**Crystals that contain gallium, with calculated reflectance at 589 nm and Poisson's ratio**

VASP was used to calculate the reflectance at 589 nm and Poisson's ratio of 15 crystals that contain gallium with PBEsol, and the results were entered in the table.

```
crystal,structure,reflectance at 589 nm (%),Poisson's ratio
LaGaO3,cubic perovskite,16.69,0.2634
GaN,zinc blende,19.00,0.2614
Mg4GaInAg2S8,Amm2,22.05,0.3668
Sc3Ga5N8,I-4m2,22.47,0.3362
Sc3GaN4,P-43m,23.68,0.3647
Ga2S3,Cc,24.02,0.2138
GaInCu2S4,I-42m,26.96,0.3312
Ga2TeS2,I4_1md,29.02,0.2093
GaCuSe2,I-42d,34.02,0.3101
AlGa2Ag3S6,P31m,34.45,0.3440
AlGa2Ag3S6,P31c,34.52,0.3473
GaAs,wurtzite,40.46,0.2455
AlGaSbAs,Pmm2,40.57,0.2613
Ga2Mo3,P4/mbm,48.86,0.3028
Li2GaRh,F-43m,65.40,0.3130
```

Sorting the crystals by Poisson's ratio left their values of reflectance at 589 nm without any clear pattern. GaCuSe2 and Li2GaRh had nearly the same Poisson's ratio, 0.3101 and 0.3130, but clearly different values of reflectance at 589 nm, 34.02 % and 65.40 %. Li2GaRh showed the highest reflectance at 589 nm in the table (65.40 %), while the lowest reflectance at 589 nm, 16.69 %, was found for LaGaO3.

The calculations did not settle whether each of these crystals can be made. Some of them exist only on paper.